Calculations with PBE0 in the unnamed plane-wave code supply the ionisation energy and electron affinity of the 7 films with (010) faces shown below. The crystal structures had previously been relaxed with PBE, and these calculations were made on the relaxed structures.

\begin{tabular}{lrrrr}
\hline
crystal & crystal structure & film & ionisation energy (eV) & electron affinity (eV) \\
\hline
ZrTi3O8(010) & Cmmm & 10.0 Å & 8.578 & 4.8 \\
ScAl2InO6(010) & P2\_1/c & 10.3 Å & 7.532 & 3.6 \\
ScAl3Ga2N6(010) & C2/m & 8.9 Å & 5.943 & 3.9 \\
ZnCd3O4(010) & C2/m & 4.9 Å & 5.833 & 4.2 \\
Al2Ga3SbAs4(010) & Imm2 & 8.3 Å & 5.579 & 3.5 \\
SiGeSn(010) & Cm & 8.4 Å, H-capped & 5.357 & 2.9 \\
YSc2N3(010) & C2/m & 9.9 Å & 3.692 & 1.4 \\
\hline
\end{tabular}

Taken as a whole, the table shows a higher ionisation energy for crystals whose electron affinity is larger. The tendency does not hold for ZnCd3O4(010) and ScAl2InO6(010). With an electron affinity of 4.2 eV, ZnCd3O4(010) lies above ScAl2InO6(010) at 3.6 eV, yet the ionisation energy of ZnCd3O4(010) is lower, with 5.833 eV against 7.532 eV. At the upper end of the range in ionisation energy stands ZrTi3O8(010), with 8.578 eV. At the lower end stands YSc2N3(010), with 3.692 eV.